Results for crystals of four elements: shear modulus, elastic constant C11 and maximum zone-centre phonon frequency without LO shift

In this experiment the shear modulus, elastic constant C11 and maximum zone-centre phonon frequency without LO shift of 8 crystals of four elements were computed with CHGNet 0.3.0, and the chgnet package was used for all runs. The table collects the results.

| crystal | shear modulus (GPa) | C11 (GPa) | max. phonon at Γ, no LO shift (cm⁻¹) |
|---|---|---|---|
| Ti3WPb3O12 (R3) | 7 | 46 | 788.08 |
| ZnSnPF (P4/mmm) | 20 | 92 | 303.44 |
| TiRu2PbO6 (R3) | 23 | 210 | 482.08 |
| K2La2V3O10 (I4/mmm) | 28 | 140 | 811.53 |
| Sr3CoIrO6 (R-3c) | 30 | 130 | 564.90 |
| Sr3HfVO7 (I4mm) | 59 | 240 | 633.82 |
| PbSbNO2 (P4/mmm) | 60 | 259 | 554.95 |
| Sr2VAlO6 (Fm-3m) | 75 | 232 | 645.77 |

No crystal here exceeds Sr2VAlO6 in shear modulus, which reaches 75 GPa, and none falls below Ti3WPb3O12, which comes to 7 GPa. As a rule, where the shear modulus is higher, the elastic constant C11 is higher too. Compare Sr3CoIrO6 with TiRu2PbO6: although Sr3CoIrO6 has the higher shear modulus, 30 GPa as opposed to 23 GPa, its elastic constant C11 (130 GPa) is lower than that of TiRu2PbO6 (210 GPa). For the 3 crystals that contain strontium, the shear modulus averages 55 GPa. The others average 28 GPa.